Below are the electron affinity, band gap and ionisation energy of 7 films with (11-20) faces. All values come from r2SCAN calculations run in VASP. Before these calculations, all structures were relaxed with PBEsol.

```
crystal          crystal structure                   film  electron affinity (eV)  band gap (eV)  ionisation energy (eV)
NaBiS2(11-20)                 R-3m                  8.0 Å                    2.80           2.11                     4.9
AlSb(11-20)               wurtzite                 10.9 Å                    3.85           1.37                     5.2
KZnP(11-20)                      –  8 Å, K at the surface                    2.15           1.82                     4.0
Si3Ge(11-20)                  P3m1        7.7 Å, H-capped                    3.07           1.93                     5.0
Al3In2P5(11-20)                R3m                  4.0 Å                    3.64           2.35                     6.0
Al4GaP5(11-20)                 R3m                  5.8 Å                    5.14           0.65                     5.8
LiAlS2(11-20)                 P3m1                 11.3 Å                    3.48           2.87                     6.3
```

Ranked by electron affinity, Al4GaP5(11-20) stands at the top with 5.14 eV and KZnP(11-20) at the bottom with 2.15 eV. Looking across the table, electron affinity and ionisation energy tend to rise together, although the trend is not strict. The trend does not hold for AlSb(11-20) and LiAlS2(11-20). Although AlSb(11-20) has the larger electron affinity (3.85 eV against 3.48 eV), its ionisation energy is lower: 5.2 eV against 6.3 eV. For the rest of the table the mean electron affinity is 2.67 eV, whereas the 4 crystals that contain aluminium average 4.03 eV.